Calculated values for crystals that contain oxygen, minimum direct gaps

This memo covers 12 crystals that contain oxygen. Their minimum direct gaps come from HSE06 calculations run in the unnamed plane-wave code and are given in the table that follows. Structural relaxation was done separately, with r2SCAN, ahead of the calculations reported here. The mean atomic mass in the table is not a calculated result. It follows directly from the formula.

```
crystal    structure  minimum direct gap (eV)  mean atomic mass (u)
AgTcO4        I4_1/a                    2.925                  44.8
Y2ScAu3O6       C2/m                    3.382                  75.8
TiSi3O8         Cmmm                    3.613                  21.7
CuScO2      P6_3/mmc                    3.741                  35.1
TiO2        I4_1/amd                    3.990                  26.6
WSnO5           I4mm                    4.032                  54.6
Sr3Sn2O7      I4/mmm                    4.385                  51.0
Hf3SnO8         Immm                    4.474                  65.2
Ba2ZrO4       I4/mmm                    4.788                  61.4
Sr2ZrHfO6      Fm-3m                    5.091                  54.1
Zr4HfO10        Immm                    5.136                  46.9
MgSc2GeO6     P2_1/c                    6.353                  28.3
```

There is no clear connection here between mean atomic mass and minimum direct gap. The minimum direct gap spans a range from 2.925 eV for AgTcO4 up to 6.353 eV for MgSc2GeO6. Keep in mind that these calculations say nothing about whether every crystal listed can actually be made. Some are known only on paper.